Maximum gap near the Fermi level, distance to the site's neighbours and change in volume per atom for a set of point defects in crystals that contain carbon

We calculated the maximum gap near the Fermi level, distance to the site's neighbours and change in volume per atom of 13 point defects in crystals that contain carbon. The method was PBEsol, and the program was VASP. The results fill the table below.

| crystal | crystal structure | defect | max. gap near the Fermi level (eV) | mean distance to neighbours (Å) | change in volume (%) |
|---|---|---|---|---|---|
| CO2 | P4_12_12 | 25% Sb | 2.8 | 2.043 | 31.031 |
| LiHC2O2 | P-1 | Ge-doped, cell of 36 atoms | 1.7 | 1.523 | 4.642 |
| ScAlCO | R-3m | P-doped, cell of 32 atoms | 0.3 | 2.254 | 2.893 |
| Al4C3 | R-3m | As-doped, +1.5% biaxial strain in the (0001) plane, cell of 28 atoms | 0.7 | 2.324 | 2.721 |
| Si4SnC5 | I-4m2 | As-doped, cell of 50 atoms | 0.9 | 2.249 | 2.698 |
| Si3SnC4 | P3m1 | 8.33% In, −1.5% biaxial strain in the (0001) plane | 0.9 | 2.118 | 1.422 |
| C | diamond | 6.25% N | 2.4 | 1.603 | 1.131 |
| K2PtC2 | P-3m1 | Au-doped, cell of 30 atoms | 0.7 | 1.974 | 0.637 |
| Na2PdC2 | P-3m1 | Ag-doped, cell of 30 atoms | 0.6 | 1.997 | 0.217 |
| Si5SnC6 | P3m1 | In-doped, cell of 48 atoms | 0.5 | 2.125 | −0.192 |
| SiCO4 | I4_1md | 25% Ga | 2.2 | 1.736 | −0.590 |
| SrC2S2N2 | C2/c | Ca-doped, cell of 28 atoms | 3.6 | 2.494 | −2.529 |
| TiC | zinc blende | 25% N | 0.3 | 1.986 | −2.583 |

In this set, the maximum gap near the Fermi level does not track the change in volume per atom. The two seem unrelated.